Silver vacancies, calculated maximum shift of a host atom, defect formation energy and outward shift of the neighbours

The following maximum shift of a host atom, defect formation energy and outward shift of the neighbours of 7 silver vacancies come from calculations I ran in GPAW with PBE.

```
crystal,crystal structure,defect,max. shift of a host atom (Å),defect formation energy (eV),mean outward shift of neighbours (Å)
NaAgCl2,P2/m,"Ag vacancy (site 2 of 2), cell of 23 atoms",0.352,0.8,0.09
Zr2Ag,I4/mmm,"Ag vacancy, cell of 26 atoms",0.078,1.3,-0.01
Al3Ag,Cu3Au type,"Ag vacancy, cell of 31 atoms",0.049,0.6,-0.05
BaAg2Se2,I4/mmm,"Ag vacancy, cell of 24 atoms",0.187,0.6,-0.08
Ga2Ag,P4/mmm,"Ag vacancy, cell of 23 atoms",0.155,0.3,-0.10
AgSn2,fluorite,"Ag vacancy, cell of 23 atoms",0.161,0.3,-0.16
ZnAg,CsCl type,"Ag vacancy, cell of 31 atoms",0.164,0.5,-0.16
```

I see a general tendency for defect formation energy and outward shift of the neighbours to increase together. The Ag vacancy in ZnAg goes against this. Its defect formation energy is higher than that of the Ag vacancy in Ga2Ag (0.5 eV against 0.3 eV), yet its outward shift of the neighbours is smaller (−0.16 Å against −0.10 Å).

I treat the defects as neutral and give their energies for atoms exchanged with the pure elements.